For 8 crystals of two elements, the volume per atom and density were calculated with LDA, using JDFTx. The table collects the results. The mean atomic mass is not a calculated result. It follows directly from the formula.

| crystal | structure | volume per atom (Å³) | density (g/cm³) | mean atomic mass (u) |
|---|---|---|---|---|
| ZrB2 | P6/mmm | 9.9 | 6.3 | 38 |
| CaC2 | I4/mmm | 14.8 | 2.4 | 21 |
| PbF2 | fluorite | 16.4 | 8.3 | 82 |
| Na2S | antifluorite | 21.7 | 2.0 | 26 |
| TiTe2 | CdI2 type | 24.8 | 6.8 | 101 |
| Mg3Sb2 | P-3m1 | 25.1 | 4.2 | 63 |
| SnSb | rock salt | 27.5 | 7.3 | 120 |
| Na2Te | antifluorite | 30.0 | 3.2 | 58 |

In general, the mean atomic mass is higher where the density is higher, though not in every case. ZrB2 and Mg3Sb2 go against the tendency. With 6.3 g/cm³ against 4.2 g/cm³, the density of ZrB2 is higher, while its mean atomic mass, 38 u, is lower than that of Mg3Sb2, 63 u.

Volume per atom: 25.1 Å³ for Mg3Sb2, 9.9 Å³ for ZrB2. This explains why Mg3Sb2 is less dense than ZrB2 even with the heavier atoms, because density is mass per atom divided by volume per atom. PbF2 has the highest density in the table, 8.3 g/cm³, and Na2S has the lowest, at 2.0 g/cm³.